**Density and volume per atom for crystals that contain scandium: calculated values**

For 9 crystals that contain scandium, we calculated density and volume per atom with SevenNet-0 as implemented in SevenNet 0.13.0, and the results are collected below. The mean atomic mass in the table is not a calculated result: it follows directly from the chemical formula.

\begin{tabular}{lrrrr}
\hline
crystal & structure & density (g/cm³) & volume per atom (Å³) & mean atomic mass (u) \\
\hline
ScAl2N3 & Cm & 3.28 & 11.9 & 23.49 \\
YMgScO4 & Aem2 & 4.27 & 12.4 & 31.74 \\
ScTi3N4 & Pm-3m & 5.07 & 10.0 & 30.57 \\
ScAlGa6O12 & P1 & 5.11 & 11.1 & 34.11 \\
Sc2AlIn3N6 & P1 & 5.19 & 14.5 & 45.45 \\
BaSrScNbO6 & R3 & 5.43 & 14.0 & 45.88 \\
LiScZn4Ge4 & P4mm & 5.47 & 18.3 & 60.39 \\
ScAlIn2N4 & R3m & 6.40 & 11.6 & 44.70 \\
ScAl2BiO6 & I-42m & 6.53 & 10.3 & 40.39 \\
\hline
\end{tabular}

Looking at the volume per atom, LiScZn4Ge4 sits at the top with 18.3 Å³, while ScTi3N4 is at the bottom with 10.0 Å³. There is a clear tendency in the table for a larger volume per atom to come with a higher mean atomic mass. The tendency does not hold for ScAl2N3 compared with ScAl2BiO6. Although the volume per atom of ScAl2N3 is larger, at 11.9 Å³ against 10.3 Å³, its mean atomic mass of 23.49 u is lower than the 40.39 u of ScAl2BiO6.